# Computed values for films with (100) faces that contain oxygen: surface energy and mean nearest-neighbour distance

Calculations with SevenNet-l3i5+D3(BJ), performed in SevenNet 0.13.0, provide the surface energy and mean nearest-neighbour distance of 14 films with (100) faces that contain oxygen, which are shown in the table.

| crystal | crystal structure | film | surface energy (J/m²) | mean nearest-neighbour distance (Å) |
|---|---|---|---|---|
| SiGeO4(100) | Pmn2_1 | 8.3 Å | 2.3 | 1.762 |
| HfO2(100) | P4_2/nmc | 5.3 Å | 2.0 | 2.077 |
| MgZnCdO3(100) | P2_1/m | 11.0 Å | 2.0 | 2.091 |
| Al2O3(100) | Pbcn | 10.6 Å | 1.8 | 1.841 |
| ZrO2(100) | Pca2_1 | 13.1 Å | 1.5 | 2.041 |
| SiO2(100) | rutile | 10.5 Å | 1.5 | 1.744 |
| GeSnO4(100) | P-42_1m | 7.0 Å | 1.2 | 1.907 |
| MgGeO3(100) | C2/m | 10.7 Å | 1.0 | 1.873 |
| BaTa2O6(100) | Pbam | 6.1 Å | 1.0 | 2.000 |
| ScTaO4(100) | I-4m2 | 7.8 Å | 1.0 | 1.951 |
| ZrTiO4(100) | Pmma | 3.9 Å | 0.8 | 1.911 |
| AlGaO3(100) | C2/m | 17.7 Å | 0.7 | 1.813 |
| GeO2(100) | P4_12_12 | 10.0 Å | 0.6 | 1.760 |
| YClO(100) | P4/nmm | 3.9 Å | 0.5 | 2.387 |

Among the crystals in the table, YClO(100) has the largest mean nearest-neighbour distance, at 2.387 Å, and SiO2(100) the smallest, at 1.744 Å. The surface energy does not follow the mean nearest-neighbour distance in any evident way here. Little separates SiO2(100) and GeO2(100) in mean nearest-neighbour distance (1.744 Å and 1.760 Å), but their surface energy clearly differs, at 1.5 J/m² and 0.6 J/m² respectively.